Calculated values of the maximum atomic spin moment, density of states near the Fermi level and surface energy follow for 12 films that contain palladium. The method is PBE, and the program is SIESTA.

```
crystal        crystal structure   film  max. spin moment of an atom (μB)  DOS within 0.2 eV of the Fermi level (states/eV per atom)  surface energy (J/m²)
Fe2CoPd(110)              P4/mmm  7.8 Å                               3.1                                                       0.83                  2.208
Fe3Co2Pd(100)               Cmmm  4.0 Å                               3.2                                                       0.87                  2.186
FePd3(100)                  Pmmn  4.4 Å                               3.5                                                       0.93                  1.548
FeCo2Pd(110)                P4mm  3.7 Å                               3.0                                                       0.97                  2.249
FeCoPd2(110)                Pmmm  8.7 Å                               3.2                                                       0.97                  1.693
Co2Pd(10-10)           CdI2 type  4.6 Å                               2.0                                                       1.01                  2.181
CoNiPd(11-20)               P3m1  3.9 Å                               2.1                                                       1.45                  2.063
Ni4Pd(10-11)                R-3m  8.9 Å                               0.8                                                       1.66                  2.114
Ni2PdPt(110)                Pmmm  6.5 Å                               0.9                                                       1.68                  1.862
NiPdPt2(110)                Pmmm  4.5 Å                               1.0                                                       1.77                  1.708
NiPd(100)                   C2/m  4.3 Å                               0.9                                                       1.77                  1.718
Ni5Pd(100)                  C2/m  6.2 Å                               0.8                                                       1.96                  2.417
```

In most cases, a crystal whose maximum atomic spin moment is larger has a lower density of states near the Fermi level. NiPdPt2(110) and Ni4Pd(10-11) run against this tendency. NiPdPt2(110) has the larger maximum atomic spin moment, 1.0 μB against 0.8 μB, but its density of states near the Fermi level, 1.77 states/eV per atom, is higher than the 1.66 states/eV per atom of Ni4Pd(10-11). Of the crystals in the table, 5 contain iron. Their mean maximum atomic spin moment is 3.2 μB, against 1.2 μB for the remaining ones.